Computed shear modulus, maximum zone-centre phonon frequency without LO shift, minimum optical phonon frequency and bulk modulus for crystals of space group Cmc2_1

The table reports shear modulus, maximum zone-centre phonon frequency without LO shift, minimum optical phonon frequency and bulk modulus for 11 crystals of space group Cmc2_1. These values were not measured but calculated, with PET-OMat-S in UPET.

```
crystal      shear modulus (GPa)  max. phonon at Γ, no LO shift (cm⁻¹)  min. optical phonon at Γ (cm⁻¹)  bulk modulus (GPa)
Sc2AlN3                     69.0                                693.21                            220.3               153.6
MoCS                       133.6                                731.93                            203.5               217.4
TaNbN2                     221.2                                586.77                            176.0               332.3
Li2La2GaSi2                 38.2                                423.37                             58.6                56.0
MgZn2Se2S                   23.9                                325.67                             58.4                55.6
Cu2GeSe2S                   26.7                                298.76                             48.3                63.1
Li2La2Si2Pb                 33.6                                430.04                             47.8                53.7
CsKTe3                       5.4                                156.35                             23.4                11.7
Ag2SiTe3                    12.8                                347.82                             20.4                37.8
Ag2SnTe3                    10.7                                176.17                             19.1                36.1
Ag2GeTe3                    11.7                                213.52                             18.2                39.0
```

The minimum optical phonon frequency is highest for Sc2AlN3 (220.3 cm⁻¹) and lowest for Ag2GeTe3 (18.2 cm⁻¹). A broad positive relation between minimum optical phonon frequency and shear modulus is seen: the crystals with a higher minimum optical phonon frequency mostly show a higher shear modulus. An exception to this tendency is provided by Sc2AlN3 and TaNbN2: Sc2AlN3 has the higher minimum optical phonon frequency of the two (220.3 cm⁻¹ against 176.0 cm⁻¹), yet its shear modulus (69.0 GPa) is lower than that of TaNbN2 (221.2 GPa). Averaged over the 4 crystals that contain tellurium, the minimum optical phonon frequency is 20.3 cm⁻¹. For the other crystals, the average is 116.1 cm⁻¹. No steady rise or fall in the minimum optical phonon frequency is observed when a single element is replaced by its heavier group homologues (Ag2SiTe3 20.4 cm⁻¹, Ag2GeTe3 18.2 cm⁻¹, Ag2SnTe3 19.1 cm⁻¹).